Maximum atomic spin moment, density and volume per atom for a set of crystals that contain iron

Listed below are the maximum atomic spin moment, density and volume per atom of 7 crystals that contain iron, as calculated with rev-vdW-DF2 in VASP. No calculation is needed for the mean atomic mass, which follows from the formula alone.

```
crystal           max. spin moment of an atom (μB)  density (g/cm³)  volume per atom (Å³)  mean atomic mass (u)
FeB (I4_1/amd)                               1.374             6.98                   7.9                 33.33
FeAs (Pnma)                                  0.984             8.15                  13.3                 65.38
FeBi (Cmcm)                                  2.130            11.05                  19.9                132.41
FeCuCl4 (C2/m)                               3.663             3.48                  20.8                 43.53
FeCl3 (P312)                                 3.825             2.97                  22.6                 40.55
FeTe2 (P6_3/mmc)                             1.703             7.31                  23.6                103.68
ScFeCl6 (R3)                                 3.826             2.72                  23.9                 39.19
```

Of all entries, ScFeCl6 has the largest maximum atomic spin moment (3.826 μB) and FeAs the smallest (0.984 μB). On the whole, maximum atomic spin moment and density move in opposite directions: where the maximum atomic spin moment is larger, the density tends to be lower. One exception is FeBi: its maximum atomic spin moment is larger than that of FeB (2.130 μB against 1.374 μB), yet its density is higher, at 11.05 g/cm³ against 6.98 g/cm³. Of the entries, 3 contain chlorine. Their mean maximum atomic spin moment is 3.771 μB, while the remaining crystals average 1.548 μB.